Calculation of formation energy, volume per atom and density for crystals that contain nitrogen

The formation energy, volume per atom and density of 17 crystals that contain nitrogen have been calculated with rev-vdW-DF2, using VASP. The results are collected in the following table. It should be kept in mind that the mean atomic mass is given by the formula alone.

| crystal | formation energy (eV/atom) | mean atomic mass (u) | volume per atom (Å³) | density (g/cm³) |
|---|---|---|---|---|
| Ta2W4CN5 (Cm) | -0.603 | 98.3 | 10.463 | 15.597 |
| TaN (NiAs type) | -1.252 | 97.5 | 10.646 | 15.205 |
| CuBiNF (P3m1) | -0.278 | 76.4 | 17.031 | 7.447 |
| In3Sb2N (Immm) | 0.164 | 100.3 | 23.389 | 7.123 |
| WMoN3F3 (Cm) | -1.118 | 47.4 | 15.641 | 5.027 |
| AlGa2BN4 (P-42m) | -0.833 | 29.2 | 9.700 | 4.991 |
| CaRuN2 (R3m) | -0.151 | 42.3 | 14.347 | 4.895 |
| InB3N4 (Pm) | -0.587 | 25.4 | 8.778 | 4.806 |
| Ga2InN3 (P6_3/mcm) | 0.040 | 49.4 | 17.199 | 4.768 |
| Ba2N (R-3m) | -0.592 | 96.2 | 33.837 | 4.722 |
| B2SbN3 (Cmcm) | -0.220 | 30.9 | 11.195 | 4.584 |
| FeB2N3 (R32) | -0.524 | 19.9 | 8.977 | 3.683 |
| Ga3B3PN5 (P-6m2) | 0.094 | 28.6 | 13.695 | 3.462 |
| Al3B3SbN5 (P3m1) | -0.193 | 25.4 | 13.390 | 3.154 |
| AlB5PN5 (P3m1) | -0.552 | 15.2 | 9.209 | 2.735 |
| B2PN (Pmm2) | -0.285 | 16.7 | 12.442 | 2.222 |
| Mg2NCl (P-6m2) | -0.581 | 24.5 | 18.432 | 2.209 |

Of all entries, Ta2W4CN5 has the highest density, at 15.597 g/cm³, while Mg2NCl has the lowest, at 2.209 g/cm³. Where the mean atomic mass is higher, the density is mostly higher too. Against the trend, a higher mean atomic mass is found for Ba2N than for AlGa2BN4 (96.2 u and 29.2 u), whereas the density of Ba2N is lower: 4.722 g/cm³, compared with 4.991 g/cm³. That Ba2N is less dense than AlGa2BN4 despite its heavier atoms follows from the space they occupy. The volume per atom is 33.837 Å³ in Ba2N and 9.700 Å³ in AlGa2BN4, and since density is mean atomic mass over volume per atom, the larger volume of Ba2N decides the comparison. B2SbN3 and InB3N4 also depart from the tendency. Although a higher mean atomic mass is obtained for B2SbN3 (30.9 u, compared with 25.4 u for InB3N4), its density of 4.584 g/cm³ is lower than the 4.806 g/cm³ found for InB3N4. Heavier atoms are found in B2SbN3 than in InB3N4, yet B2SbN3 is the less dense. Density equals the mean atomic mass divided by the volume per atom, and the volume per atom of B2SbN3, 11.195 Å³, is sufficiently larger than that of InB3N4, 8.778 Å³, to explain this.